## Elastic constant C33, elastic constant C13 and formation energy for crystals that contain bismuth

Included here are 12 crystals that contain bismuth, each with its elastic constant C33, elastic constant C13 and formation energy. The calculations were carried out in MACE at the MACE-MPA-0 level.

```
crystal              C33 (GPa)  C13 (GPa)  formation energy (eV/atom)
AlBiSbAs (R3m)              34       20.6                      0.1219
In2CuBiSe2 (I-4m2)          54       39.5                     -0.2599
AuBi4 (P4/nbm)              57       45.5                      0.0256
AlBiSe3 (R3c)               59       28.0                     -0.4992
SmCuBiO4 (I4mm)             89       57.3                     -1.9745
Zn3BiAs2P (P-6m2)           96       11.3                      0.0917
AuPd3SnBi (P3m1)           108       77.2                     -0.3038
Ni2SnBi (P-6m2)            130       61.2                     -0.1163
LaBiO3 (P-3m1)             146       81.3                     -2.4797
Zr5Bi3As (P6_3/mcm)        152       68.8                     -0.5859
La2AlBiO6 (P4/mmm)         279       74.7                     -2.5249
Zr2AuBiO6 (P4/mmm)         281      131.0                     -2.1775
```

Crystals with a higher formation energy generally have a lower elastic constant C13, although the pattern is not without exceptions. AuPd3SnBi and SmCuBiO4 go against this tendency. The formation energy of AuPd3SnBi is higher (-0.3038 eV/atom compared with -1.9745 eV/atom), but its elastic constant C13, at 77.2 GPa, is higher than the 57.3 GPa of SmCuBiO4. A further case is Ni2SnBi, whose formation energy (-0.1163 eV/atom) is higher than that of AlBiSe3 (-0.4992 eV/atom) but whose elastic constant C13 (61.2 GPa) is higher than that of AlBiSe3 (28.0 GPa). Taking only the 4 crystals that contain oxygen, the mean formation energy comes to -2.2892 eV/atom. The other crystals give a mean of -0.1907 eV/atom.